# Volume per atom and density of crystals that contain selenium

Listed below are the volume per atom and density of 10 crystals that contain selenium, as calculated using PBEsol and the VASP code. The values of the mean atomic mass derive from the formula of each crystal, not from the calculations.

| crystal | volume per atom (Å³) | density (g/cm³) | mean atomic mass (u) |
|---|---|---|---|
| Zn6Te5Se (Cmmm) | 22.0 | 6.970 | 92.4 |
| Zn4Te2SeS (C2/m) | 19.9 | 6.562 | 78.5 |
| VCrSe2 (P-3m1) | 16.6 | 6.539 | 65.2 |
| In4Se3 (R-3m) | 25.4 | 6.500 | 99.5 |
| ZnIn3Se3S (Pm-3m) | 22.3 | 6.329 | 84.9 |
| GeSnSe2 (Cmc2_1) | 24.5 | 5.913 | 87.3 |
| Nb2Se5 (Pmm2) | 25.5 | 5.396 | 83.0 |
| K2Cu2TeSe (P4mm) | 24.2 | 4.705 | 68.6 |
| Mg2Zn2Te3Se (Pm) | 29.0 | 4.595 | 80.1 |
| Mg6Cd2Se3S5 (P3m1) | 24.4 | 3.271 | 48.0 |

Among the crystals considered, Mg2Zn2Te3Se has the largest volume per atom (29.0 Å³) and VCrSe2 the smallest (16.6 Å³). As a rule, though not without exceptions, crystals whose volume per atom is larger have a lower density. One departure from the trend involves In4Se3 and K2Cu2TeSe: In4Se3 has the larger volume per atom of the two (25.4 Å³ versus 24.2 Å³) but the higher density (6.500 g/cm³ versus 4.705 g/cm³). The higher density of In4Se3 relative to K2Cu2TeSe, despite its larger volume per atom, follows from its heavier atoms: the mean atomic mass is 99.5 u for In4Se3 and 68.6 u for K2Cu2TeSe. Density being the ratio of mean atomic mass to volume per atom, no further explanation is needed. For GeSnSe2 and Mg6Cd2Se3S5, the volume per atom is almost equal (24.5 Å³ and 24.4 Å³), but the density is 5.913 g/cm³ and 3.271 g/cm³, respectively.